Here are 7 crystals of three elements with their transverse speed of sound and effective electron mass. These values come from PBE+D3 calculations run in SIESTA 5.4.2.

| crystal | transverse speed of sound (km/s) | electron mass (mₑ) |
|---|---|---|
| LiGaTe2 (I-42d) | 1.845 | 0.23 |
| Rb4ClF3 (Pm-3m) | 1.744 | 0.48 |
| NaLi3I4 (Pm-3m) | 1.931 | 0.31 |
| Na6CdBr8 (Fm-3m) | 1.721 | 0.43 |
| Na6CdI8 (Fm-3m) | 1.492 | 0.43 |
| KLi3Br4 (Pm-3m) | 2.097 | 0.38 |
| SiCO4 (C222_1) | 4.568 | 0.77 |

If you sort by transverse speed of sound, SiCO4 comes out on top with 4.568 km/s and Na6CdI8 at the bottom with 1.492 km/s. There is no clear trend linking effective electron mass and transverse speed of sound among the entries here.